**Maximum zone-centre phonon frequency without LO shift, volume per atom and Young's modulus across crystals of space group Pmmm**

This brief covers 12 crystals of space group Pmmm. Their maximum zone-centre phonon frequency without LO shift, volume per atom and Young's modulus, as listed in the table, were calculated with PET-OMat-S in UPET.

```
crystal	max. phonon at Γ, no LO shift (cm⁻¹)	volume per atom (Å³)	Young's modulus (GPa)
Rb2Ge2I3Cl3	145	36.32	27
HfTaSi2	370	16.67	167
Mn2PdPt	238	15.10	133
FePdPt2	215	14.22	195
TaCoIrRu	204	14.04	362
Ti2V2PdSi3	390	13.90	163
Al8Co3Ru5	365	12.90	254
ZrTa3C4	655	11.62	456
Sc3GaN4	634	11.17	311
TaV3O8	832	10.92	248
Cr3SiO8	743	9.49	266
Zr2MnMoB8	808	9.27	454
```

In general, the volume per atom is smaller where the maximum zone-centre phonon frequency without LO shift is higher, although the trend is not strict. HfTaSi2 and TaCoIrRu run against this tendency. The maximum zone-centre phonon frequency without LO shift of HfTaSi2 is higher (370 cm⁻¹ against 204 cm⁻¹), yet its volume per atom is larger (16.67 Å³ against 14.04 Å³). Separating the table into the 3 crystals that contain palladium and the rest gives mean values of maximum zone-centre phonon frequency without LO shift of 281 cm⁻¹ and 528 cm⁻¹, respectively.